This table holds calculated formation energy, mean nearest-neighbour distance, density and density of states near the Fermi level for 11 crystals that contain tantalum. I ran the calculations in Quantum ESPRESSO at the PBEsol level.

| crystal | structure | formation energy (eV/atom) | mean nearest-neighbour distance (Å) | density (g/cm³) | DOS within 0.2 eV of the Fermi level (states/eV per atom) |
|---|---|---|---|---|---|
| Ta3W3N4 | P4mm | -0.810 | 2.17 | 16.660 | 0.275 |
| TaPtRu2 | Heusler | -0.047 | 2.68 | 16.130 | 1.297 |
| TaC | P-62m | -0.148 | 2.16 | 13.477 | 0.597 |
| TaV | Cmmm | 0.089 | 2.67 | 12.424 | 1.633 |
| Ta3Nb3CN2 | P3m1 | -0.864 | 2.16 | 11.825 | 0.376 |
| TiTa2C3 | Immm | -0.820 | 2.18 | 11.625 | 0.301 |
| BaTaO3 | cubic perovskite | -2.990 | 2.21 | 8.978 | 0.231 |
| Ti2TaC2N | I4mm | -1.203 | 2.11 | 8.618 | 0.339 |
| Ba2ZrTaO6 | P4/mmm | -3.184 | 2.22 | 7.575 | 0.188 |
| Ti4TaC5 | I4/mmm | -0.909 | 2.13 | 7.081 | 0.218 |
| Rb2TaBr6 | Fm-3m | -1.451 | 2.80 | 4.848 | 0.921 |

The density of Ta3W3N4, 16.660 g/cm³, is the highest in the table, and that of Rb2TaBr6, 4.848 g/cm³, is the lowest. Where the density is higher, the formation energy tends to be higher too. One deviation concerns Ta3W3N4 and TaV: with 16.660 g/cm³ against 12.424 g/cm³, Ta3W3N4 has the higher density, yet its formation energy, -0.810 eV/atom, is lower than the 0.089 eV/atom of TaV.